### Gap between filled and empty levels and maximum shift of a host atom calculated for fluorine interstitials in crystals that contain oxygen

For 11 fluorine interstitials in crystals that contain oxygen we calculated the gap between filled and empty levels and maximum shift of a host atom with PBEsol, using Quantum ESPRESSO. The results are collected in the table below.

```
crystal,crystal structure,defect,gap between filled and empty levels (eV),max. shift of a host atom (Å)
BeO,wurtzite,"F interstitial, cell of 37 atoms",1.1,0.81
MgZnO2,P-6m2,"F interstitial, cell of 33 atoms",0.0,0.15
Cu2O,Pn-3m,"F interstitial, cell of 25 atoms",0.0,0.43
Ga3InO6,R3,"F interstitial, cell of 41 atoms",0.0,0.23
Zr3HfO8,Pmm2,"F interstitial, cell of 25 atoms",0.0,0.21
Mg2VBO6,R3,"F interstitial, cell of 41 atoms",0.4,1.71
BeSO4,I-4,"F interstitial, cell of 31 atoms",0.0,0.99
SiO2,P1,"F interstitial, cell of 25 atoms",0.5,1.26
TiO2,P4_2/mnm,"F interstitial, cell of 25 atoms",0.9,1.69
Li2TaNbO6,R3,"F interstitial, cell of 41 atoms",0.0,0.26
V2CoO6,C2/m,"F interstitial, cell of 28 atoms",0.0,0.23
```

At 1.71 Å, the maximum shift of a host atom of the F interstitial in Mg2VBO6 is the largest in the set. The smallest value, 0.15 Å, belongs to the F interstitial in MgZnO2. Broadly speaking, the maximum shift of a host atom follows the gap between filled and empty levels: where one is larger, the other is usually larger. The F interstitial in BeO and the F interstitial in Mg2VBO6 depart from this pattern: with 1.1 eV against 0.4 eV, the F interstitial in BeO has the larger gap between filled and empty levels, yet its maximum shift of a host atom of 0.81 Å is smaller than the 1.71 Å found for the F interstitial in Mg2VBO6.